# Computed band gaps, crystals that contain tellurium

Calculated values of band gaps follow for 6 crystals that contain tellurium. Method: MS2. Program: GPAW. The structures had been relaxed beforehand with PBE. The column of mean atomic mass needs no calculation, only the formula.

| crystal | structure | mean atomic mass (u) | band gap (eV) |
|---|---|---|---|
| LiAlTe2 | I-42d | 72.3 | 2.8 |
| Sc3CuTeSeS3 | P-6 | 55.7 | 1.3 |
| Sc3CuTe2S3 | P-62m | 61.1 | 1.2 |
| Cd8Te3Se3S2 | Pm | 98.9 | 0.4 |
| CdTe | NiAs type | 120.0 | 0.0 |
| Cd2Sn2TeS3 | Pmmm | 85.8 | 0.0 |

Among the crystals, the 3 that contain cadmium average 0.1 eV in band gap. The others average 1.8 eV. On the whole, the mean atomic mass is lower where the band gap is larger. LiAlTe2 and Sc3CuTeSeS3 are an exception. The band gap of LiAlTe2, 2.8 eV, exceeds that of Sc3CuTeSeS3, 1.3 eV, yet the mean atomic mass of LiAlTe2 is higher: 72.3 u against 55.7 u.